# Band gaps on the k-point mesh across crystals that contain antimony

What follows are the calculated band gaps on the k-point mesh of 11 crystals that contain antimony. The method was r2SCAN, and the program was VASP 6.6.1. These calculations start from structures relaxed with PBE+U. Zero stands for any gap under 0.1 eV. The calculations did not produce the mean atomic mass. It follows from the formula of each crystal.

| crystal | structure | gap on the k-point mesh (eV) | mean atomic mass (u) |
|---|---|---|---|
| Ni7SbO12 | Cm | 0.00 | 36.2 |
| Li6Mn5SbO12 | C2/m | 0.10 | 26.3 |
| MnCoSb2O6 | C2/c | 0.27 | 45.3 |
| MnSb2O6 | P321 | 0.28 | 43.8 |
| NiSbO2F2 | C2/c | 0.34 | 41.7 |
| FeAg4SbO6 | C2/c | 0.48 | 58.8 |
| V2In2Sb2O9 | Pbam | 0.83 | 47.9 |
| Co3BSbO7 | Cm | 0.88 | 35.1 |
| Al2Fe2Sb2O9 | Pbam | 1.20 | 36.9 |
| NaV2SbO6 | P4mm | 1.39 | 34.3 |
| Co2SbAsO6 | Cmcm | 1.94 | 41.1 |

The band gap on the k-point mesh spans a range from 0.00 eV for Ni7SbO12 to 1.94 eV for Co2SbAsO6. For this set of crystals, the mean atomic mass does not track the band gap on the k-point mesh. The 3 crystals that contain manganese have a mean band gap on the k-point mesh of 0.22 eV. The others average 0.88 eV.